**Hydrogen interstitials in crystals that contain tin: defect formation energy and maximum shift of a host atom**

The following table gives the defect formation energy and maximum shift of a host atom of 8 hydrogen interstitials in crystals that contain tin, as calculated with PET-OMat-S in UPET 0.3.1.

```
crystal,crystal structure,defect,defect formation energy (eV),max. shift of a host atom (Å)
Si7Sn,I-42m,"H interstitial, cell of 33 atoms",1.29,0.571
Si8Ge5Sn,R3m,"H interstitial, cell of 43 atoms",1.22,0.293
Si10GeSn,Cm,"H interstitial, cell of 25 atoms",1.18,0.486
Si7GeSn4,Pm,"H interstitial, cell of 25 atoms",1.08,0.553
Si5Sn,P31m,"H interstitial, cell of 37 atoms",1.05,0.453
SnAs,rock salt,"H interstitial, cell of 33 atoms",0.89,0.254
GeSnO4,Cmmm,"H interstitial, cell of 25 atoms",0.25,0.213
Ba2GaSnP,P2_1/m,"H interstitial, cell of 31 atoms",0.15,0.156
```

On the whole, the maximum shift of a host atom increased with the defect formation energy, so that crystals with a higher defect formation energy mostly had a larger maximum shift of a host atom. A comparison of the H interstitial in Si8Ge5Sn and the H interstitial in Si7GeSn4 gave a contrary result: the H interstitial in Si8Ge5Sn had a higher defect formation energy (1.22 eV, against 1.08 eV for the H interstitial in Si7GeSn4), but its maximum shift of a host atom was smaller (0.293 Å, against 0.553 Å). Among these crystals, the H interstitial in Ba2GaSnP had the smallest maximum shift of a host atom (0.156 Å) and the H interstitial in Si7Sn the largest (0.571 Å).